### Crystals of space group Cmmm: lattice thermal conductivity at 300 K and lattice parameter b

The table below lists the lattice thermal conductivity at 300 K and lattice parameter b of 7 crystals of space group Cmmm, all calculated with PBEsol in VASP.

```json
[
  {"crystal": "Si3GeO8", "lattice thermal conductivity at 300 K (W/(m K))": 46, "b (Å)": 6.0330},
  {"crystal": "SiGeO4", "lattice thermal conductivity at 300 K (W/(m K))": 49, "b (Å)": 6.1292},
  {"crystal": "Si3SnO8", "lattice thermal conductivity at 300 K (W/(m K))": 25, "b (Å)": 6.2221},
  {"crystal": "GeSnO4", "lattice thermal conductivity at 300 K (W/(m K))": 30, "b (Å)": 6.5621},
  {"crystal": "SiSn2PbO8", "lattice thermal conductivity at 300 K (W/(m K))": 13, "b (Å)": 6.6188},
  {"crystal": "GeSn3O8", "lattice thermal conductivity at 300 K (W/(m K))": 25, "b (Å)": 6.6398},
  {"crystal": "Mg3ZnO4", "lattice thermal conductivity at 300 K (W/(m K))": 18, "b (Å)": 8.4506}
]
```

Of the crystals in the table, SiGeO4 has the highest lattice thermal conductivity at 300 K, at 49 W/(m K), and SiSn2PbO8 has the lowest lattice thermal conductivity at 300 K, at 13 W/(m K). As a rule of thumb for this table, the lattice thermal conductivity at 300 K is lower in crystals whose lattice parameter b is larger.

SiGeO4 and Si3GeO8 go against this. Although SiGeO4 has the larger lattice parameter b of the two, 6.1292 Å against 6.0330 Å, its lattice thermal conductivity at 300 K is higher, 49 W/(m K) against 46 W/(m K). Taking only the 4 crystals that contain germanium, we get a mean lattice thermal conductivity at 300 K of 38 W/(m K). The other crystals give 19 W/(m K).